This memo covers 11 point defects in crystals that contain aluminium. For each one the table gives the density of states near the Fermi level and change in volume per atom, calculated with HSE06 in the unnamed code.

\begin{tabular}{lrrrr}
\hline
crystal & crystal structure & defect & DOS within 0.4 eV of the Fermi level (states/eV per atom) & change in volume (\%) \\
\hline
TiAlCu2 & Heusler & 25\% V & 0.28 & 0.187 \\
AlCu & C2/m & Cd-doped, cell of 30 atoms & 0.16 & 1.420 \\
AlRu & CsCl type & 6.25\% Gd & 0.46 & 3.806 \\
Ti2AlC & P6\_3/mmc & S-doped, cell of 32 atoms & 0.32 & 1.996 \\
AlNi & CsCl type & 6.25\% Hf & 0.30 & 2.661 \\
AlPd & P2\_13 & Sn-doped, cell of 32 atoms & 0.18 & 1.666 \\
Al2Cu & I4/mcm & 3.12\% Li & 0.28 & -0.064 \\
Nb4Al3 & P6/mmm & Mo-doped, cell of 28 atoms & 0.62 & -0.800 \\
Ti3AlC & Pm-3m & Zr-doped, cell of 40 atoms & 0.45 & 1.241 \\
TaAlCo2 & Heusler & Ir-doped, cell of 32 atoms & 0.16 & 1.315 \\
Al2Pt & antifluorite & 12.5\% Zn & 0.32 & 0.354 \\
\hline
\end{tabular}

There is no consistent pattern linking density of states near the Fermi level to change in volume per atom among these entries.